**Elastic constant C13 and longitudinal speed of sound of crystals that contain gallium**

Calculated data: elastic constant C13 and longitudinal speed of sound of 6 crystals that contain gallium. Method: PBEsol+D3. Program: SIESTA.

| crystal | C13 (GPa) | longitudinal speed of sound (km/s) |
|---|---|---|
| GaAlN2 (P3m1) | 100.5 | 8.6 |
| AlGaIn2O6 (P-6m2) | 130.8 | 6.9 |
| MgGaInO4 (R3m) | 106.0 | 6.5 |
| GaAlSb2 (P3m1) | 26.4 | 4.4 |
| MgGaInSe4 (R3m) | 35.6 | 3.6 |
| GaTlSe2 (I4/mcm) | 21.9 | 3.0 |

Longitudinal speed of sound and elastic constant C13 tend to rise together. Where the longitudinal speed of sound is higher, the elastic constant C13 is mostly higher. An example that breaks the trend is GaAlN2, whose longitudinal speed of sound of 8.6 km/s is higher than the 6.9 km/s of AlGaIn2O6, but whose elastic constant C13 of 100.5 GPa is lower than the 130.8 GPa of AlGaIn2O6. For elastic constant C13, the top value is 130.8 GPa, for AlGaIn2O6. The bottom value is 21.9 GPa, for GaTlSe2.